Here 8 point defects in crystals that contain germanium appear with their outward shift of the neighbours, gap between filled and empty levels and defect formation energy, each computed with PBEsol using the unnamed plane-wave code.

| crystal | crystal structure | defect | mean outward shift of neighbours (Å) | gap between filled and empty levels (eV) | defect formation energy (eV) |
|---|---|---|---|---|---|
| Si3Ge5Sn2 | Imm2 | Ge-on-Si antisite (site 1 of 2), cell of 30 atoms | 0.046 | 0.183 | 0.0 |
| Si5Ge7Sn2 | Imm2 | Ge-on-Sn antisite, cell of 28 atoms | −0.140 | 0.068 | −0.2 |
| Ge3As4 | P31c | As-on-Ge antisite (site 2 of 2), cell of 28 atoms | 0.071 | 0.000 | 0.2 |
| SiGe | R3m | Ge vacancy (next to 1 Ge and 3 Si), +0.5% biaxial strain in the (0001) plane, cell of 31 atoms | −0.247 | 0.000 | 3.4 |
| IrGeP | Pmn2_1 | Ge-on-Ir antisite, cell of 24 atoms | 0.084 | 0.000 | 3.4 |
| Si2Ge2SnC | P3m1 | Si-on-Ge antisite (3-fold site), −2% biaxial strain in the (0001) plane, cell of 54 atoms | −0.028 | 0.000 | −0.1 |
| GeSb2Te4 | – | Te vacancy (next to 6 Sb), sheet, cell of 27 atoms | −0.163 | 0.000 | 1.7 |
| Si11Ge3 | Cm | Ge vacancy (site 3 of 3), cell of 55 atoms | −0.400 | 0.000 | 3.4 |

The outward shift of the neighbours peaks at 0.084 Å for the Ge-on-Ir antisite in IrGeP and bottoms out at −0.400 Å for the Ge vacancy in Si11Ge3. The outward shift of the neighbours and the defect formation energy show no clear relation in this table. The 5 crystals that contain silicon have a mean outward shift of the neighbours of −0.154 Å, the others one of −0.003 Å. The defects are neutral, and their energies refer to atoms exchanged with the pure elements.